For 9 crystals of three elements, the table gives the Fermi velocity and maximum atomic spin moment. These are calculated values, obtained with PBE+D2 in Quantum ESPRESSO. Before these calculations, the structures were relaxed with a different method, PBE.

```
crystal	structure	mean Fermi velocity (×10⁵ m/s)	max. spin moment of an atom (μB)
AlCoCu	P3m1	2.5	1.3
Mn2TeSe	R3m	1.7	4.3
MnNi2Sb	Heusler	4.3	3.6
AlCoAg	P3m1	3.0	1.3
MnPd2Sb	Heusler	5.7	4.0
MnCo2Sb	Heusler	5.4	3.4
TiAlCo2	P4/mmm	3.0	0.5
Ti2MnFe	P4/mmm	3.9	0.8
AlCoNi	P3m1	2.3	1.4
```

- In this table, the Fermi velocity and the maximum atomic spin moment show no clear relation to each other.
- The 5 crystals that contain manganese have a mean maximum atomic spin moment of 3.2 μB, the others one of 1.1 μB.
- Of all the crystals in the table, Mn2TeSe has the largest maximum atomic spin moment, 4.3 μB, and TiAlCo2 the smallest, 0.5 μB.